**Table of minimum direct gaps for crystals that contain magnesium**

Calculations with G0W0@PBE in VASP provide the minimum direct gaps of 21 crystals that contain magnesium, which are given in the table below. Before the present calculations, all structures were relaxed with PBEsol. The mean atomic mass is included for reference. It is derived from the formula, not from the calculations.

| crystal | structure | minimum direct gap (eV) | mean atomic mass (u) |
|---|---|---|---|
| SrMgGe | half-Heusler | 1.27 | 62 |
| MgGeSeS | R3m | 1.61 | 52 |
| Mg4ZrN4 | P-43m | 3.85 | 27 |
| Mg2BrCl3 | P-6m2 | 5.65 | 39 |
| CsKMgSe2 | P-4m2 | 3.19 | 71 |
| MgGaSe2I | P2/m | 1.52 | 76 |
| MgCO3 | R-3c | 8.88 | 17 |
| Mg3AsP | Cmme | 1.21 | 36 |
| MgGeO2 | Cmc2_1 | 3.38 | 32 |
| LiMgBi | half-Heusler | 1.19 | 80 |
| BaMg2Hg3O6 | C2/m | 3.30 | 74 |
| MgZn3O4 | Cm | 2.72 | 36 |
| MgTiO3 | R-3 | 5.72 | 24 |
| MgSnN2 | R-3m | 3.07 | 43 |
| Mg2Si | antifluorite | 2.45 | 26 |
| MgCdS2 | P-4m2 | 3.34 | 50 |
| Mg3HgSe4 | P-43m | 2.36 | 74 |
| Mg2CdN2 | P-3m1 | 1.34 | 38 |
| KNaMgF4 | I4mm | 10.33 | 23 |
| Mg2SiSnN4 | I-4 | 3.74 | 31 |
| Mg2RuH6 | Fm-3m | 4.29 | 17 |

A tendency can be seen in the table: a larger minimum direct gap mostly comes with a lower mean atomic mass. Compare BaMg2Hg3O6 with Mg3AsP. The minimum direct gap is larger for BaMg2Hg3O6 (3.30 eV, against 1.21 eV), while the mean atomic mass of BaMg2Hg3O6 is higher (74 u, against 36 u). Mg3AsP and LiMgBi have nearly the same minimum direct gap (1.21 eV and 1.19 eV) but clearly different mean atomic masses: 36 u and 80 u. KNaMgF4 shows the largest minimum direct gap in the table (10.33 eV), while the smallest belongs to LiMgBi (1.19 eV).